# Crystals that contain tellurium, with calculated density and volume per atom

The unnamed code was used to calculate the density and volume per atom of 18 crystals that contain tellurium with PBEsol, and the results were entered in the table. The mean atomic mass listed for each crystal followed from its formula and was not computed.

```
crystal         structure  density (g/cm³)  volume per atom (Å³)  mean atomic mass (u)
Na3TeH              Pm-3m              3.2                 20.79                    40
Li3TeH              Pm-3m              3.5                 14.28                    30
SnTe          zinc blende              4.6                 44.43                   123
SrTe            rock salt              5.0                 36.05                   108
MgZnBe5CdTe8           P1              5.2                 25.39                    79
PbTe          zinc blende              5.9                 46.76                   167
BaTe                 Pmm2              6.1                 36.02                   132
BaTe            CsCl type              6.1                 36.02                   132
As2Te                  C2              6.2                 24.82                    92
Ge2Sb2Te5              Cm              6.3                 29.90                   114
GeSbTe3               R3m              6.6                 28.89                   115
HfTeS                P3m1              7.3                 25.67                   113
Bi2Te3              P-3m1              7.8                 33.88                   160
NiTe2           CdI2 type              8.0                 21.77                   105
MoTe2               Fm-3m              8.3                 23.54                   117
PbTe            rock salt              8.3                 33.42                   167
PdTe2           CdI2 type              8.4                 23.93                   121
HgTe                I-4m2             10.2                 26.61                   164
```

The largest volume per atom was calculated for PbTe (zinc blende), at 46.76 Å³, and the smallest volume per atom for Li3TeH, at 14.28 Å³. The table showed a tendency for crystals of higher mean atomic mass to have a larger volume per atom.

Compared with SrTe, HgTe had a higher mean atomic mass, 164 u against 108 u, but a smaller volume per atom, 26.61 Å³ against 36.05 Å³, contrary to the tendency. PbTe (rock salt) and SnTe likewise did not follow the tendency: with 167 u against 123 u, PbTe (rock salt) had the higher mean atomic mass, while its volume per atom was smaller, at 33.42 Å³ against 44.43 Å³ for SnTe. With a mean atomic mass of 167 u, PbTe (zinc blende) was close to HgTe (164 u), but its volume per atom of 46.76 Å³ differed clearly from the 26.61 Å³ of HgTe.